### Calculated elastic constant C13 and longitudinal speed of sound for crystals of three elements

Calculated values of the elastic constant C13 and longitudinal speed of sound for 14 crystals of three elements are collected in the table. The calculations used PET-OMAD-S in UPET 0.3.1.

```
crystal    structure  C13 (GPa)  longitudinal speed of sound (km/s)
CuScO2          R-3m        103                               6.317
TlCu2Se2      I4/mmm         31                               2.890
Hf3AlB8       P6/mmm        126                               7.009
InBN2          I-42d        181                               7.564
BiVO4         P4/nbm        108                               5.149
GaIn4As5         R3m         31                               3.991
BaMgGa3        I-4m2         29                               3.824
ZrHfO4        I4_1/a         61                               5.812
HfTaC2         P-3m1        155                               5.865
Zn3TeS2        I-4m2         52                               4.581
In3As2P         P3m1         31                               4.145
BaLiSb      P6_3/mmc         18                               3.599
Al4Sb3As       I-42m         41                               4.795
Sr5Br8Cl2       P4/n         19                               3.341
```

On the whole, the elastic constant C13 is higher where the longitudinal speed of sound is higher. Compare BaMgGa3 with TlCu2Se2. The longitudinal speed of sound of BaMgGa3 is higher (3.824 km/s against 2.890 km/s), while its elastic constant C13 is lower (29 GPa against 31 GPa).